### Lattice parameter a and density of states near the Fermi level of crystals of the CsCl type

For 10 crystals of the CsCl type, the table gives the lattice parameter a and density of states near the Fermi level as calculated with PBEsol+SOC. The calculations were run in VASP 6.6.1.

| crystal | a (Å) | DOS within 0.2 eV of the Fermi level (states/eV per atom) |
|---|---|---|
| ScRu | 3.169 | 0.921 |
| VW | 3.045 | 0.785 |
| VMo | 3.037 | 0.653 |
| VRe | 3.007 | 0.469 |
| CdPd | 3.217 | 0.407 |
| InPd | 3.247 | 0.347 |
| GaPd | 3.065 | 0.332 |
| BeAu | 2.923 | 0.237 |
| HfRu | 3.202 | 0.225 |
| RuSi | 2.911 | 0.130 |

Of all the crystals here, ScRu has the highest density of states near the Fermi level (0.921 states/eV per atom), while RuSi has the lowest (0.130 states/eV per atom). I don't see a clear connection between the density of states near the Fermi level and the lattice parameter a in these results. For the 3 crystals that contain vanadium, the average density of states near the Fermi level is 0.636 states/eV per atom. For all the others it is 0.371 states/eV per atom.